### Calculated density, formation energy and mean nearest-neighbour distance for crystals that contain copper

For 8 crystals that contain copper, density, formation energy and mean nearest-neighbour distance were calculated with PBEsol in GPAW and are given in the table. The mean atomic mass was derived from the formula alone.

| crystal | structure | density (g/cm³) | formation energy (eV/atom) | mean atomic mass (u) | mean nearest-neighbour distance (Å) |
|---|---|---|---|---|---|
| CuBSeS | I2_12_12_1 | 5.08 | -0.271 | 46.35 | 2.06 |
| Cu3AsSe2S2 | P-42m | 5.18 | -0.173 | 60.95 | 2.30 |
| Mg2ZnCu3S6 | P2/m | 4.41 | -0.629 | 41.42 | 2.39 |
| ZnCu2GeSe4 | I-42m | 5.61 | -0.339 | 72.62 | 2.39 |
| InCoCu | P6_3/mmc | 9.43 | 0.158 | 79.10 | 2.52 |
| CoCuRu2 | Pmm2 | 10.97 | 0.236 | 81.15 | 2.56 |
| CuAuSn2 | Pnnm | 10.08 | -0.150 | 124.48 | 2.68 |
| Cu2Ag3AuSn2 | Amm2 | 10.84 | -0.011 | 110.64 | 2.77 |

Where the mean atomic mass was higher, the density was mostly higher too. CuAuSn2 and CoCuRu2 did not fit the tendency. CuAuSn2 had the higher mean atomic mass, 124.48 u against 81.15 u, and still the lower density, 10.08 g/cm³ against 10.97 g/cm³.

Volume per atom explains why CuAuSn2 was less dense than CoCuRu2 even with heavier atoms. Each atom of CuAuSn2 occupied 20.515 Å³, each atom of CoCuRu2 only 12.281 Å³, and density is the mean atomic mass divided by the volume per atom. Averaged over the 3 crystals that contain sulfur, the density was 4.89 g/cm³. For the rest it was 9.39 g/cm³.